## The volume per atom, density and density of states near the Fermi level of crystals of space group P-3m1

We calculated the volume per atom, density and density of states near the Fermi level of 16 crystals of space group P-3m1. The calculations used rVV10 and were run in the unnamed plane-wave code. The mean atomic mass is not a result of the calculations. It follows from the formula.

| crystal | volume per atom (Å³) | density (g/cm³) | mean atomic mass (u) | DOS within 0.2 eV of the Fermi level (states/eV per atom) |
|---|---|---|---|---|
| B2AsN | 11.93 | 3.85 | 28 | 0.10 |
| ScBP2 | 15.46 | 3.16 | 29 | 0.27 |
| Al2Ge2S5 | 19.72 | 3.36 | 40 | 0.02 |
| MnGa2S4 | 21.26 | 3.60 | 46 | 0.18 |
| AlBAs2 | 16.64 | 4.68 | 47 | 0.37 |
| Al2Ge2Se5 | 22.89 | 4.79 | 66 | 0.03 |
| NbSe2 | 22.65 | 6.13 | 84 | 0.64 |
| In2Se3 | 26.97 | 5.75 | 93 | 0.29 |
| PtSnSe4 | 24.24 | 7.19 | 105 | 0.20 |
| SnTeSe | 30.86 | 5.83 | 108 | 0.55 |
| Ge2Sb2Te5 | 31.60 | 6.00 | 114 | 0.11 |
| ZrSnTe4 | 32.67 | 6.10 | 120 | 0.41 |
| Ca2Bi2Te5 | 36.34 | 5.77 | 126 | 0.72 |
| Cr2Pb2Te5 | 29.79 | 7.16 | 128 | 0.30 |
| Sr2Bi2Te5 | 38.20 | 5.95 | 137 | 1.02 |
| Ba2Bi2Te5 | 40.20 | 6.11 | 148 | 1.13 |

As a tendency, the density of states near the Fermi level is higher in crystals whose mean atomic mass is higher. Ge2Sb2Te5 and AlBAs2 go against this. Ge2Sb2Te5 has a higher mean atomic mass (114 u against 47 u), yet its density of states near the Fermi level is lower (0.11 states/eV per atom against 0.37 states/eV per atom). Al2Ge2Se5 and ScBP2 also break the trend. Al2Ge2Se5 has the higher mean atomic mass (66 u against 29 u), but its density of states near the Fermi level is lower (0.03 states/eV per atom against 0.27 states/eV per atom). The 3 crystals that contain bismuth have a mean density of states near the Fermi level of 0.96 states/eV per atom. The others have a mean of 0.27 states/eV per atom. Ba2Bi2Te5 has the highest density of states near the Fermi level in the table, 1.13 states/eV per atom. Al2Ge2S5 has the lowest, 0.02 states/eV per atom. The series Ca2Bi2Te5 0.72 states/eV per atom, Sr2Bi2Te5 1.02 states/eV per atom, Ba2Bi2Te5 1.13 states/eV per atom replaces one element by the next one down its group. The density of states near the Fermi level increases at every step.